### Crystals that contain tungsten and their densities of states near the Fermi level

Listed below are 10 crystals that contain tungsten together with their densities of states near the Fermi level. These values were obtained from calculations with r2SCAN performed in VASP. Structural relaxation had been carried out separately, with r2SCAN+D3(BJ), prior to these calculations. The mean atomic mass given in the table was not a result of the calculations but followed directly from the chemical formula.

| crystal | structure | DOS within 0.2 eV of the Fermi level (states/eV per atom) | mean atomic mass (u) |
|---|---|---|---|
| Ti2WS6 | P-6m2 | 0.293 | 52 |
| Nb2WS6 | P-6m2 | 0.580 | 62 |
| ReWS4 | P-6m2 | 0.581 | 83 |
| Re2WS6 | P-6m2 | 0.691 | 83 |
| TiWSe3S | P3m1 | 0.327 | 83 |
| PtWS4 | P-6m2 | 0.436 | 85 |
| NbWSe3S | P3m1 | 0.506 | 91 |
| ReWSe2S2 | P3m1 | 0.612 | 99 |
| HfWSe3S | P3m1 | 0.209 | 105 |
| TaWSe3S | P3m1 | 0.443 | 106 |

The highest density of states near the Fermi level in the table was found for Re2WS6 (0.691 states/eV per atom), the lowest for HfWSe3S (0.209 states/eV per atom). The density of states near the Fermi level did not follow the mean atomic mass in any recognizable way among these crystals.

Calculations of this kind did not establish whether all of these crystals could be made, and some of them existed only on paper.